**Table of density of states near the Fermi level, electron mean free path at 300 K, basal-plane Drude plasma energy and basal-plane product of resistivity and mean free path for crystals of space group I4/mmm**

This table covers 8 crystals of space group I4/mmm. For each crystal it gives density of states near the Fermi level, electron mean free path at 300 K, basal-plane Drude plasma energy and basal-plane product of resistivity and mean free path, as calculated with r2SCAN in the unnamed code.

| crystal | DOS within 0.2 eV of the Fermi level (states/eV per atom) | electron mean free path at 300 K (nm) | basal-plane Drude plasma energy (eV) | basal-plane product of resistivity and mean free path (×10⁻¹⁶ Ω m²) |
|---|---|---|---|---|
| NbNi2Si2 | 0.544 | 5.7 | 3.304 | 16.251 |
| TaNi2Si2 | 0.459 | 5.9 | 3.771 | 14.705 |
| Al4CuMo | 0.147 | 24.2 | 4.188 | 28.661 |
| Al4CuW | 0.136 | 25.7 | 4.301 | 28.910 |
| ZrNi2Si2 | 0.546 | 8.5 | 4.675 | 11.711 |
| HfNi2Si2 | 0.495 | 8.7 | 4.776 | 11.914 |
| InAu2 | 0.309 | 10.7 | 8.511 | 9.024 |
| In | 0.396 | 7.1 | 10.568 | 7.545 |

- The density of states near the Fermi level is highest for ZrNi2Si2 (0.546 states/eV per atom). It is lowest for Al4CuW (0.136 states/eV per atom).
- A higher density of states near the Fermi level mostly goes with a shorter electron mean free path at 300 K. This is a tendency, not a strict rule.
- The tendency fails for ZrNi2Si2 and TaNi2Si2. The density of states near the Fermi level is 0.546 states/eV per atom for ZrNi2Si2 and 0.459 states/eV per atom for TaNi2Si2. The electron mean free path at 300 K is 8.5 nm for ZrNi2Si2 and 5.9 nm for TaNi2Si2, so that of ZrNi2Si2 is longer.
- The comparison of HfNi2Si2 with In gives one more exception. The density of states near the Fermi level is 0.495 states/eV per atom for HfNi2Si2 and 0.396 states/eV per atom for In, so HfNi2Si2 has the higher value. The electron mean free path at 300 K is 8.7 nm for HfNi2Si2 and 7.1 nm for In, which makes it longer for HfNi2Si2.
- Crystals that contain silicon number 4. Their density of states near the Fermi level averages 0.511 states/eV per atom. The rest average 0.247 states/eV per atom.